Calculated volume per atom, maximum zone-centre phonon frequency without LO shift, bulk modulus and minimum optical phonon frequency of crystals that contain silicon

Below are 7 crystals that contain silicon with their volume per atom, maximum zone-centre phonon frequency without LO shift, bulk modulus and minimum optical phonon frequency, as calculated using UPET 0.3.1 with PET-OMat-S.

```
crystal         structure  volume per atom (Å³)  max. phonon at Γ, no LO shift (cm⁻¹)  bulk modulus (GPa)  min. optical phonon at Γ (cm⁻¹)
ZrSi3Ge2C2             Pm                15.357                                 881.3                 115                            59.28
HfCoNiSi2            Cmme                13.441                                 505.9                 179                            86.16
ZrMnSi2            Pmn2_1                14.719                                 415.2                 137                           121.71
CoPd3Pt4Si8            Pm                14.774                                 403.9                 163                            30.67
PrNi2Si3           P6/mmm                14.883                                 390.4                 124                           130.83
Co4NiSi10            R-3m                12.857                                 378.7                 168                            71.98
CoNiSi       half-Heusler                12.827                                 324.3                 161                           232.91
```

At the top of the volume per atom range sits ZrSi3Ge2C2 with 15.357 Å³. At the bottom is CoNiSi with 12.827 Å³. By and large, volume per atom decreases as bulk modulus increases across these crystals. Compare HfCoNiSi2 with CoNiSi. The bulk modulus of HfCoNiSi2 is higher (179 GPa against 161 GPa), yet its volume per atom (13.441 Å³) is larger than that of CoNiSi (12.827 Å³).